### Calculated mean nearest-neighbour distance and minimum direct gap of crystals that contain bismuth

Take 10 crystals that contain bismuth. Their mean nearest-neighbour distance and minimum direct gap, as listed below, were obtained from PBE+D3(BJ) calculations in CP2K.

```
crystal     structure  mean nearest-neighbour distance (Å)  minimum direct gap (eV)
Bi2O3           P-3m1                                2.420                      1.5
Bi2Te3           R-3m                                3.117                      0.2
SrCuBiS3         Cmcm                                2.546                      1.7
NaBiS2       I4_1/amd                                2.819                      0.9
K4AgAuBi2        C2/m                                3.180                      1.3
B2BiAs          P-4m2                                2.178                      0.8
CuBiTeSe          R3m                                2.624                      0.7
AuBiF4           Cmmm                                2.316                      0.4
AlBiS3            R3c                                2.458                      1.8
Na2Bi2SeO3       Imm2                                2.405                      1.6
```

AlBiS3 has the largest minimum direct gap here, 1.8 eV. Bi2Te3 has the smallest, 0.2 eV. The minimum direct gap and the mean nearest-neighbour distance do not track each other here. Knowing one tells you little about the other.